### Calculated mean nearest-neighbour distance and formation energy for crystals that contain nitrogen

This report covers 9 crystals that contain nitrogen. Their mean nearest-neighbour distance and formation energy were obtained from r2SCAN calculations carried out with VASP. Unlike the other columns, the mean atomic mass needs no calculation. It follows from the formula.

| crystal | structure | mean atomic mass (u) | mean nearest-neighbour distance (Å) | formation energy (eV/atom) |
|---|---|---|---|---|
| SrHfN2 | R-3m | 74 | 2.345 | −1.669 |
| Zr2Ti2CN3 | R-3m | 42 | 2.213 | −1.732 |
| TaNb4VC2N4 | Cm | 57 | 2.206 | −0.997 |
| NbW2CN2 | P-6m2 | 83 | 2.193 | −0.639 |
| Al2In3AsPN3 | Pm | 55 | 2.126 | −0.343 |
| CdSiN2 | P-6m2 | 42 | 2.124 | 0.668 |
| NbVCN | P3m1 | 42 | 2.116 | −0.875 |
| RuMoCN | P3m1 | 56 | 2.102 | 0.006 |
| ZnN2 | P6/mmm | 31 | 1.577 | 0.265 |

Among these crystals, Zr2Ti2CN3 has the lowest formation energy, −1.732 eV/atom, while CdSiN2 has the highest formation energy, 0.668 eV/atom. The formation energy and the mean nearest-neighbour distance broadly run against each other here. Where the formation energy is higher, the mean nearest-neighbour distance is mostly smaller. An example that breaks the trend is Al2In3AsPN3, which has a higher formation energy than NbVCN (−0.343 eV/atom and −0.875 eV/atom) but a mean nearest-neighbour distance that is larger (2.126 Å and 2.116 Å). CdSiN2 and RuMoCN do not follow the tendency either. With 0.668 eV/atom for CdSiN2 and 0.006 eV/atom for RuMoCN, the formation energy is higher for CdSiN2, while the mean nearest-neighbour distance is larger for CdSiN2, at 2.124 Å against 2.102 Å.